## Values of distance to the site's neighbours and change in volume per atom calculated for point defects in crystals that contain indium

The distance to the site's neighbours and change in volume per atom reported here for 8 point defects in crystals that contain indium are calculated values. They were obtained with MACE 0.3.16, using MACE-MPA-0.

| crystal | crystal structure | defect | mean distance to neighbours (Å) | change in volume (%) |
|---|---|---|---|---|
| LiIn2Ru | Heusler | Pb-doped, cell of 32 atoms | 2.83 | 0.92 |
| In2CuO4 | spinel | Co-doped, cell of 28 atoms | 2.00 | −3.27 |
| AlGaIn2P4 | P-4m2 | 12.5% Sn | 2.57 | −0.03 |
| InAu3 | Pmmn | 12.5% Sn | 3.02 | 0.51 |
| GaInSb2 | R3m | 25% Pb | 3.03 | 4.69 |
| Sc4InN5 | R-3m | 6.67% O | 2.32 | −0.34 |
| In6Ni5Ag | Pmmm | 16.7% Cd | 2.74 | 0.19 |
| InAlSb2 | R3m | 25% Sn, +0.75% biaxial strain in the (0001) plane | 2.87 | 1.38 |

In general, a larger change in volume per atom is accompanied by a larger distance to the site's neighbours. An exception to this trend is Pb-doped LiIn2Ru: its change in volume per atom is larger than that of InAu3 with 12.5% Sn (0.92 % vs 0.51 %), yet its distance to the site's neighbours is smaller (2.83 Å vs 3.02 Å). The largest change in volume per atom in the table is found for GaInSb2 with 25% Pb, at 4.69 %, and the smallest for Co-doped In2CuO4, at −3.27 %.